Values of maximum atomic spin moment, band gap on the k-point mesh and lattice parameter a in crystals of space group R3c

For 6 crystals of space group R3c, the maximum atomic spin moment, band gap on the k-point mesh and lattice parameter a were calculated with PBE+U in VASP 6.6.1 and are given below. Zero stands for any gap under 0.1 eV. The column for mean atomic mass is derived from the formula alone.

\begin{tabular}{lrrrr}
\hline
crystal & mean atomic mass (u) & max. spin moment of an atom (μB) & gap on the k-point mesh (eV) & a (Å) \\
\hline
NiPbO3 & 62.78 & 1.8 & 0.38 & 5.44 \\
VRhO3 & 40.37 & 1.9 & 1.04 & 5.16 \\
CdCo2B2O7 & 30.32 & 3.0 & 0.29 & 4.96 \\
TiVO3 & 29.36 & 2.5 & 0.82 & 5.15 \\
Na2V3MnO8 & 27.27 & 4.6 & 1.80 & 6.04 \\
CaCo2B2O7 & 24.30 & 3.0 & 0.32 & 4.98 \\
\hline
\end{tabular}

- The lattice parameter a ranges from 4.96 Å for CdCo2B2O7 to 6.04 Å for Na2V3MnO8.
- Across the table, band gap on the k-point mesh and lattice parameter a largely rise together.
- VRhO3 has a larger band gap on the k-point mesh than NiPbO3, 1.04 eV against 0.38 eV, but a smaller lattice parameter a, 5.16 Å against 5.44 Å. This runs against the trend.

Calculations of this kind say nothing about synthesisability. Some of the crystals listed are known only on paper.